# Data on crystals of space group F222: density of states near the Fermi level and formation energy

Each of the 11 crystals of space group F222 below appears with its density of states near the Fermi level and formation energy, computed with PBEsol in GPAW 26.7.0.

| crystal | DOS within 0.2 eV of the Fermi level (states/eV per atom) | formation energy (eV/atom) |
|---|---|---|
| ScNbGe4 | 0.3 | -0.50 |
| TiNbGe4 | 0.3 | -0.49 |
| ZrWSi4 | 0.3 | -0.48 |
| ScVSi4 | 0.4 | -0.47 |
| ScTaGe4 | 0.3 | -0.44 |
| ScVGe4 | 0.4 | -0.38 |
| LuVGe4 | 0.4 | -0.30 |
| TiNiSi4 | 0.6 | -0.29 |
| SrYCo4C4 | 0.7 | -0.11 |
| NiWSi4 | 0.7 | -0.07 |
| SrYPt4C4 | 0.4 | 0.26 |

Crystals with a higher density of states near the Fermi level mostly have a higher formation energy as well. Compared with SrYPt4C4, TiNiSi4 has the higher density of states near the Fermi level (0.6 states/eV per atom against 0.4 states/eV per atom), but its formation energy, -0.29 eV/atom, is lower than the 0.26 eV/atom of SrYPt4C4. For formation energy, the extremes are SrYPt4C4 with 0.26 eV/atom and ScNbGe4 with -0.50 eV/atom.